The following table gives the calculated mean nearest-neighbour distance and density of 13 crystals of space group Pmm2. The calculations were carried out with PBE in CP2K 2026.2. The column of mean atomic masses is derived from the formulae and does not depend on the calculations.

| crystal | mean atomic mass (u) | mean nearest-neighbour distance (Å) | density (g/cm³) |
|---|---|---|---|
| NbAgIrMo | 122.24 | 2.8131 | 12.6 |
| NbW3Si3Ge | 100.16 | 2.6253 | 10.8 |
| TiTaPb2O6 | 73.92 | 2.1468 | 9.4 |
| Zr4Hf3Si | 116.06 | 3.0075 | 8.8 |
| KYPt2As2 | 111.33 | 2.7001 | 8.2 |
| LaTaPb2O6 | 83.03 | 2.0946 | 7.6 |
| SnPbSe2 | 120.96 | 2.9758 | 6.8 |
| Na2HgGeO4 | 47.90 | 2.1439 | 6.3 |
| GaInSbN | 80.08 | 2.2534 | 6.0 |
| Si5Pb3 | 95.25 | 2.5158 | 5.8 |
| SnGeSiC | 57.86 | 2.1407 | 5.1 |
| AlGaSbN | 58.12 | 2.1617 | 5.1 |
| Al2In2Sb2AsP | 79.13 | 2.5899 | 4.5 |

The mean nearest-neighbour distance ranges from 2.0946 Å for LaTaPb2O6 to 3.0075 Å for Zr4Hf3Si. In general, a higher mean atomic mass is accompanied by a larger mean nearest-neighbour distance, although the relation is not strict. An exception is provided by LaTaPb2O6 and AlGaSbN. The mean atomic mass is higher for LaTaPb2O6, at 83.03 u compared with 58.12 u, yet the mean nearest-neighbour distance of LaTaPb2O6 is smaller, at 2.0946 Å compared with 2.1617 Å.

It is known that PBE usually overestimates volumes slightly. The densities are correspondingly slightly too low.